In the following table I have gathered the maximum atomic spin moment and degree of spin polarisation near the Fermi level of 10 crystals that contain calcium, which were obtained from PBEsol calculations carried out in Quantum ESPRESSO.

| crystal | structure | max. spin moment of an atom (μB) | degree of spin polarisation (%) |
|---|---|---|---|
| CaCoO3 | cubic perovskite | 1.775 | 76 |
| Ca2ZrRuO6 | Fm-3m | 1.048 | 74 |
| CaTi3O6 | P4/mmm | 1.083 | 73 |
| Ca2MnZnO6 | P4/mmm | 1.614 | 60 |
| Ca2MnNiO6 | P4/mmm | 1.960 | 59 |
| Ca2MnCuO6 | P4/mmm | 1.786 | 57 |
| CaFePb2O4 | Pmmm | 2.635 | 52 |
| Ca2ScRuO6 | C2/m | 1.442 | 40 |
| Sr2CaFeO4 | Pmmm | 2.639 | 27 |
| Ca2MnFeSi2 | P-4m2 | 1.968 | 15 |

Crystals with a higher degree of spin polarisation near the Fermi level tend to have a smaller maximum atomic spin moment, although this is a general tendency and not a strict rule. Ca2MnNiO6 does not follow this trend, however: its degree of spin polarisation near the Fermi level is higher than that of Ca2ScRuO6 (59 % against 40 %), yet its maximum atomic spin moment, 1.960 μB, is larger than the 1.442 μB of Ca2ScRuO6. Likewise, when CaCoO3 is compared with CaTi3O6, the degree of spin polarisation near the Fermi level is higher for CaCoO3 (76 % rather than 73 %), and yet its maximum atomic spin moment is larger (1.775 μB rather than 1.083 μB).